The mean nearest-neighbour distance, density and effective hole mass of 10 crystals of space group Cmmm that contain oxygen are given in the table below. None of these values is measured: each was calculated with PBE in VASP 6.6.1.

```
crystal	mean nearest-neighbour distance (Å)	density (g/cm³)	hole mass (mₑ)
ZrTiO4	2.006	4.73	2.113
Sc2Al3BiO9	1.936	5.68	0.994
Sc3TaO7	2.036	5.35	0.714
Sc2TaNbO8	2.009	5.59	2.199
TiSiO4	1.840	4.14	1.895
Ti3GeO8	1.940	4.55	2.137
TaAl3O7	1.894	5.26	0.935
Zr3GeO8	2.010	5.36	2.099
Hf3GeO8	2.002	8.52	2.060
Hf2SiGeO8	1.888	7.51	1.758
```

The effective hole mass is largest for Sc2TaNbO8, at 2.199 mₑ, and smallest for Sc3TaO7, at 0.714 mₑ. In this table there is no clear relationship between the effective hole mass and the mean nearest-neighbour distance.

Averaged over the 3 crystals that contain tantalum, the effective hole mass is 1.283 mₑ, compared with 1.865 mₑ for the rest. The series Ti3GeO8 2.137 mₑ, Zr3GeO8 2.099 mₑ, Hf3GeO8 2.060 mₑ replaces one element by the next one down the same group, and the effective hole mass decreases every time. The volumes here come from PBE, which usually overestimates them a little, so the densities are likely to be slightly low.